In the table, calculated values of the Fermi velocity and density of states near the Fermi level are given for 20 crystals that contain oxygen. The calculations were performed with GPAW at the LDA level. Structural relaxation had been performed with PBEsol before the calculations reported here.

\begin{tabular}{lrr}
\hline
crystal & mean Fermi velocity (×10⁵ m/s) & DOS within 0.2 eV of the Fermi level (states/eV per atom) \\
\hline
GaCuO2 (R3m) & 1.830 & 0.35 \\
LiNiO2 (R-3m) & 1.627 & 0.61 \\
NaPbO2 (P4/mmm) & 7.597 & 0.18 \\
CuO (wurtzite) & 2.316 & 1.11 \\
KVSeO (Pmm2) & 2.371 & 0.46 \\
CdSiCO (P3m1) & 3.041 & 0.63 \\
NaCaO2 (P4/mmm) & 1.024 & 1.59 \\
MgFeO2 (P4/mmm) & 3.793 & 0.46 \\
ZnFeO2 (P4/mmm) & 3.673 & 0.52 \\
CoO (rock salt) & 1.555 & 1.99 \\
CdHgO2 (P4/mmm) & 3.632 & 0.17 \\
NaCdO2 (P4/mmm) & 2.008 & 0.97 \\
NaCdO2 (R-3m) & 1.172 & 1.38 \\
CdFeO2 (P4/mmm) & 3.515 & 0.55 \\
CdAgO2 (R-3m) & 3.679 & 0.76 \\
YAuSeO (R3m) & 2.619 & 0.24 \\
NaLiO2 (P4/mmm) & 1.217 & 1.98 \\
Fe2SeO (R-3m) & 2.282 & 0.89 \\
Ni2SeO (R-3m) & 3.147 & 0.76 \\
AgO (P4\_2/mmc) & 3.582 & 0.44 \\
\hline
\end{tabular}

Crystals with a higher density of states near the Fermi level tend to have a lower Fermi velocity. Not every pair fits. For CdAgO2 the density of states near the Fermi level is 0.76 states/eV per atom and the Fermi velocity is 3.679 ×10⁵ m/s. For GaCuO2 they are 0.35 states/eV per atom and 1.830 ×10⁵ m/s. The Fermi velocity of CdAgO2 is higher, although its density of states near the Fermi level is higher. The extremes of the Fermi velocity are given by NaPbO2 with 7.597 ×10⁵ m/s at the upper end and by NaCaO2 with 1.024 ×10⁵ m/s at the lower end.